Table of mean nearest-neighbour distance and band gap for crystals with the rock-salt structure that contain iodine

Below, the mean nearest-neighbour distance and band gap are listed for 6 crystals with the rock-salt structure that contain iodine. These values were obtained from calculations with PBE+D3(BJ) in Quantum ESPRESSO 7.5.

```
crystal  mean nearest-neighbour distance (Å)  band gap (eV)
KI                                    3.5017            4.0
CsI                                   3.8497            4.0
RbI                                   3.6604            3.9
NaI                                   3.1827            3.8
AgI                                   3.0154            0.5
BiI                                   3.3176            0.0
```

When one element is exchanged for heavier members of the same group, as in NaI 3.8 eV, KI 4.0 eV, RbI 3.9 eV, CsI 4.0 eV, the band gap does not rise or fall throughout. The band gap and the mean nearest-neighbour distance broadly rise together: the crystals with a larger band gap mostly have a larger mean nearest-neighbour distance. Against this tendency, KI has a larger band gap than RbI (4.0 eV against 3.9 eV) and still a smaller mean nearest-neighbour distance (3.5017 Å against 3.6604 Å).